The following table gathers 7 films with (001) faces, together with their mean nearest-neighbour distance and surface energy as calculated at the PBEsol level in VASP 6.6.1.

\begin{tabular}{lrrrr}
\hline
crystal & crystal structure & film & mean nearest-neighbour distance (Å) & surface energy (J/m²) \\
\hline
SbTe2I(001) & Pmma & 5.7 Å & 2.971 & 0.275 \\
In(001) & bcc & 7.4 Å & 3.189 & 0.465 \\
SnAs(001) & rock salt & 8.6 Å & 2.806 & 0.483 \\
EuS(001) & rock salt & 5.7 Å & 2.821 & 0.589 \\
CoNi2Si6(001) & Immm & 5.7 Å & 2.298 & 1.725 \\
ZrSi2(001) & Cmcm & 5.5 Å & 2.530 & 1.854 \\
Ir(001) & fcc & 21.1 Å & 2.685 & 3.214 \\
\hline
\end{tabular}

- Of all the crystals here, Ir(001) has the highest surface energy (3.214 J/m²), while SbTe2I(001) has the lowest (0.275 J/m²).
- On the whole, the mean nearest-neighbour distance falls as the surface energy rises: where the surface energy is higher, the mean nearest-neighbour distance is usually smaller.
- You can see an exception in Ir(001) and CoNi2Si6(001): Ir(001) has the higher surface energy of the two, 3.214 J/m² compared with 1.725 J/m², and still its mean nearest-neighbour distance (2.685 Å) is larger than that of CoNi2Si6(001) (2.298 Å).